# Calculated mean nearest-neighbour distance, formation energy and density of crystals of space group P-6 that contain germanium

Listed below are 16 crystals of space group P-6 that contain germanium together with their mean nearest-neighbour distance, formation energy and density. These values were obtained from calculations with PBE performed in VASP. The mean atomic mass required no calculation of the crystal and was obtained from the formula alone.

```
crystal,mean nearest-neighbour distance (Å),formation energy (eV/atom),mean atomic mass (u),density (g/cm³)
Ni3Ir3Si2Ge,2.351,-0.408,97.9,12.68
Co3W3Si2Ge,2.385,-0.183,95.2,12.16
Ti3Ir3Si2Ge,2.507,-0.891,94.3,10.51
Ti3Pt3Si2Ge,2.520,-0.901,95.3,10.33
Pd6SiGeSn,2.539,-0.580,95.3,9.96
Pd6SiGe2,2.503,-0.575,90.2,9.87
Pd4SiGe,2.518,-0.621,87.7,9.77
Ni2Pd2SiGe,2.401,-0.536,71.8,8.98
Co3Pd3Si2Ge,2.388,-0.419,69.4,8.82
Co6SiGeSn,2.322,-0.055,63.7,8.24
Ni6SiGe2,2.370,-0.380,58.4,8.22
Ti3Ni3Si2Ge,2.436,-0.757,49.8,6.13
Ge3Sn3P2N6,1.992,0.291,51.4,4.74
CaZnGeSe3,2.682,-0.612,69.2,4.53
Si3Ge3N8,1.775,-0.559,29.6,4.24
Ge3Sn3P8,2.395,0.113,58.7,3.60
```

The density was highest for Ni3Ir3Si2Ge, at 12.68 g/cm³, and lowest for Ge3Sn3P8, at 3.60 g/cm³. In most cases, a higher mean atomic mass was accompanied by a higher density.

This did not hold for CaZnGeSe3 and Ni6SiGe2. The mean atomic mass of CaZnGeSe3, 69.2 u, exceeded that of Ni6SiGe2, 58.4 u, but the density of CaZnGeSe3 was lower, at 4.53 g/cm³ against 8.22 g/cm³. The density difference between CaZnGeSe3 and Ni6SiGe2 arose from the space per atom: the atoms of CaZnGeSe3 occupied 25.36 Å³ and those of Ni6SiGe2 11.80 Å³, which more than offset the greater mean atomic mass of CaZnGeSe3. For the rest of the table the mean density was 4.29 g/cm³, whereas for the 13 crystals that contain silicon it was 9.22 g/cm³.